## Point defects in crystals that contain platinum and their computed defect formation energy, maximum shift of a host atom and outward shift of the neighbours

For 11 point defects in crystals that contain platinum, we calculated defect formation energy, maximum shift of a host atom and outward shift of the neighbours with PET-OMat-S as implemented in UPET, and the results are collected below.

| crystal | crystal structure | defect | defect formation energy (eV) | max. shift of a host atom (Å) | mean outward shift of neighbours (Å) |
|---|---|---|---|---|---|
| BaPtSi3 | I4mm | Pt-on-Si antisite (5-fold site), cell of 25 atoms | -0.858 | 0.199 | 0.102 |
| PtGe2 | Pnnm | Pt-on-Ge antisite, cell of 24 atoms | 1.611 | 0.282 | 0.096 |
| Pt8Si5Ge3 | Pm | Ge-on-Si antisite (site 2 of 4), cell of 32 atoms | 0.372 | 0.113 | 0.057 |
| Al6Cu3Pt | P3m1 | Al-on-Cu antisite (site 2 of 3), cell of 30 atoms | 1.366 | 0.157 | 0.054 |
| FeNi6Pt | P4/mmm | Pt-on-Ni antisite (next to 4 Fe and 8 Ni), cell of 32 atoms | -0.237 | 0.055 | 0.051 |
| HfPtSi | Pnma | Pt-on-Si antisite, cell of 24 atoms | 0.776 | 0.210 | 0.043 |
| PtRh | P4/mmm | Pt-on-Rh antisite, cell of 32 atoms | 0.072 | 0.022 | 0.018 |
| PtSeS | – | Pt-on-S antisite, sheet, cell of 36 atoms | 2.064 | 0.040 | 0.016 |
| Ti4Pt4SiGe3 | Amm2 | Ti vacancy (site 2 of 3), cell of 23 atoms | 3.729 | 0.031 | 0.014 |
| Nb3Pt | Pm-3n | Pt-on-Nb antisite, cell of 32 atoms | -0.770 | 0.041 | -0.008 |
| Pd2Pt | I4/mmm | Pt vacancy, cell of 26 atoms | 1.185 | 0.070 | -0.052 |

At one end of the outward shift of the neighbours range we find the Pt-on-Si antisite in BaPtSi3 with 0.102 Å, and at the other end the Pt vacancy in Pd2Pt with -0.052 Å. If you compare crystals two at a time, the one with the larger outward shift of the neighbours mostly also has the larger maximum shift of a host atom. The tendency does not hold for the Pt-on-Rh antisite in PtRh and the Pt vacancy in Pd2Pt. The outward shift of the neighbours is 0.018 Å for the Pt-on-Rh antisite in PtRh and -0.052 Å for the Pt vacancy in Pd2Pt, while the maximum shift of a host atom is 0.022 Å and 0.070 Å respectively, so the maximum shift of a host atom of the Pt-on-Rh antisite in PtRh is smaller. The defects are neutral, and their energies are for atoms exchanged with the pure elements.